Values of mean nearest-neighbour distance and work function were calculated for 7 films with (111) faces using PBE in Quantum ESPRESSO and are tabulated here.

| crystal | crystal structure | film | mean nearest-neighbour distance (Å) | work function (eV) |
|---|---|---|---|---|
| VCo2Si3(111) | – | 12 Å, V at the surface | 2.3161 | 3.33 |
| Al3CdPd2(111) | – | 14 Å, Cd at the surface | 2.5789 | 3.72 |
| Pd(111) | fcc | 13.7 Å | 2.7860 | 5.27 |
| Al(111) | fcc | 7.0 Å | 2.8484 | 3.87 |
| Mg2Pb(111) | antifluorite | 12.0 Å | 2.9351 | 3.40 |
| Au(111) | fcc | 7.2 Å | 2.9354 | 5.20 |
| Tl(111) | bcc | 12.6 Å | 3.3777 | 3.62 |

The mean nearest-neighbour distance and the work function show no clear relation in this table.